A table of mean nearest-neighbour distance, ionisation energy and electron affinity for sheets that contain bismuth

The table below lists the mean nearest-neighbour distance, ionisation energy and electron affinity of 15 sheets that contain bismuth, all calculated with PBE in VASP.

```
crystal          mean nearest-neighbour distance (Å)  ionisation energy (eV)  electron affinity (eV)
SrBi2O4                                         2.15                    4.73                   1.946
ScBiS3                                          2.56                    6.54                   4.391
GaGeBiSe4                                       2.63                    5.35                   4.740
InBiBr6                                         2.75                    7.20                   4.384
BiCl3                                           2.75                    7.81                   4.436
Bi3Sb3Se5S4                                     2.76                    5.69                   5.064
MnBi2Se4                                        2.81                    5.26                   4.661
Bi2SeS2                                         2.85                    5.10                   3.819
BiSbBr6                                         2.85                    6.87                   4.313
GeBiSbTe2Se2                                    2.92                    5.55                   4.664
ScIn3Bi2Sb2Te12                                 2.96                    5.28                   5.001
GeBiSbTe3Se                                     2.98                    5.08                   4.329
LuBiI6                                          3.02                    6.57                   3.552
YBiI6                                           3.06                    6.62                   3.602
PbBi2Te4                                        3.16                    5.47                   4.443
```

At one end of the range is Bi3Sb3Se5S4, whose electron affinity is largest in the table at 5.064 eV, and at the other end is SrBi2O4, whose electron affinity is smallest, at 1.946 eV. The electron affinity and the mean nearest-neighbour distance seem to vary independently in this set of crystals, with no clear pattern linking them. A similar electron affinity does not guarantee a similar mean nearest-neighbour distance. ScBiS3 has 4.391 eV and PbBi2Te4 has 4.443 eV, yet their mean nearest-neighbour distance values are 2.56 Å and 3.16 Å.